Computed volume per atom, bulk modulus, minimum direct gap and elastic constant C11 of crystals that contain calcium

Listed are 10 crystals that contain calcium with their volume per atom, bulk modulus, minimum direct gap and elastic constant C11, as calculated in CP2K 2026.2 with PBE.

```
crystal          structure  volume per atom (Å³)  bulk modulus (GPa)  minimum direct gap (eV)  C11 (GPa)
Ca2PbBr6             P-3m1                 32.35                31.1                    3.385         42
CaY2Se4             spinel                 31.11                48.4                    2.173         55
CaZnAsI                R3m                 31.11                20.1                    1.083         80
Ca2PbCl6             P-3m1                 27.23                37.6                    4.127         51
Ca3Se2S              P-6m2                 25.96                49.5                    3.004         91
SrCaO2               P-6m2                 15.96                87.4                    3.165        160
CaWO4             I4_1/amd                 15.55                71.3                    4.465        135
CaZnO2               P-6m2                 14.39               100.2                    1.103        129
CaAs2O6              P-31m                 12.19               108.9                    3.195        268
CaTiO3    cubic perovskite                 11.74               174.8                    2.295        331
```

Where the elastic constant C11 was higher, the volume per atom was mostly smaller. SrCaO2 and CaZnO2 did not fit the tendency. SrCaO2 had the higher elastic constant C11, 160 GPa against 129 GPa, and still the larger volume per atom, 15.96 Å³ against 14.39 Å³. The highest elastic constant C11 was found for CaTiO3, at 331 GPa. The lowest elastic constant C11 was that of Ca2PbBr6, at 42 GPa.